Calculations with PET-OMat-S in UPET gave the longitudinal speed of sound, minimum optical phonon frequency and Young's modulus shown here. The table contains 8 crystals of space group R3c.

```
crystal  longitudinal speed of sound (km/s)  min. optical phonon at Γ (cm⁻¹)  Young's modulus (GPa)
MgSiO3                                10.11                           260.15                    336
ScAlO3                                 8.81                           228.35                    247
ZnSiO3                                 8.72                           105.01                    340
Zr3CN                                  6.77                           146.70                    245
CrRuO3                                 6.76                           159.25                    174
MnSnO3                                 6.40                           139.72                    182
Cu3PS3                                 4.16                            22.38                     54
Ag3BiS3                                2.26                            17.74                     20
```

The minimum optical phonon frequency ranges from 17.74 cm⁻¹ for Ag3BiS3 to 260.15 cm⁻¹ for MgSiO3. The longitudinal speed of sound mostly rises with the minimum optical phonon frequency. Crystals with a higher minimum optical phonon frequency usually show a higher longitudinal speed of sound. Against the trend, the longitudinal speed of sound of CrRuO3 is lower than that of ZnSiO3, at 6.76 km/s against 8.72 km/s. This holds although the minimum optical phonon frequency of CrRuO3 is higher, at 159.25 cm⁻¹ against 105.01 cm⁻¹. For the 5 crystals that contain oxygen, the minimum optical phonon frequency averages 178.50 cm⁻¹. For all others it averages 62.27 cm⁻¹.